Calculations with VASP at the SCAN level supply the density and density of states near the Fermi level of the 10 crystals of two elements assembled in the table.

| crystal | structure | density (g/cm³) | DOS within 0.2 eV of the Fermi level (states/eV per atom) |
|---|---|---|---|
| TaSi2 | P6_222 | 9.2 | 0.34 |
| ScGa3 | Cu3Au type | 6.3 | 0.39 |
| SrHg | CsCl type | 7.9 | 0.63 |
| Li2Au | I4/mcm | 6.8 | 0.28 |
| CuPt | NiAs type | 14.6 | 1.20 |
| Ge7Pb | P3m1 | 5.9 | 0.11 |
| In2Bi | antifluorite | 7.1 | 0.72 |
| YRh | CsCl type | 8.1 | 0.53 |
| CdPt3 | Cu3Au type | 18.5 | 0.92 |
| PdTe2 | CdI2 type | 8.4 | 0.46 |

The highest density of states near the Fermi level in the set belongs to CuPt (1.20 states/eV per atom), and the lowest to Ge7Pb (0.11 states/eV per atom). On the whole, the density and the density of states near the Fermi level rise together: where the density is higher, the density of states near the Fermi level is usually higher too. One pair that goes against it is TaSi2 and In2Bi. Although TaSi2 has the higher density, 9.2 g/cm³ compared with 7.1 g/cm³, its density of states near the Fermi level of 0.34 states/eV per atom is lower than the 0.72 states/eV per atom of In2Bi. A further exception is found in PdTe2 and SrHg: PdTe2 has the higher density (8.4 g/cm³ against 7.9 g/cm³), yet its density of states near the Fermi level of 0.46 states/eV per atom is lower than the 0.63 states/eV per atom of SrHg.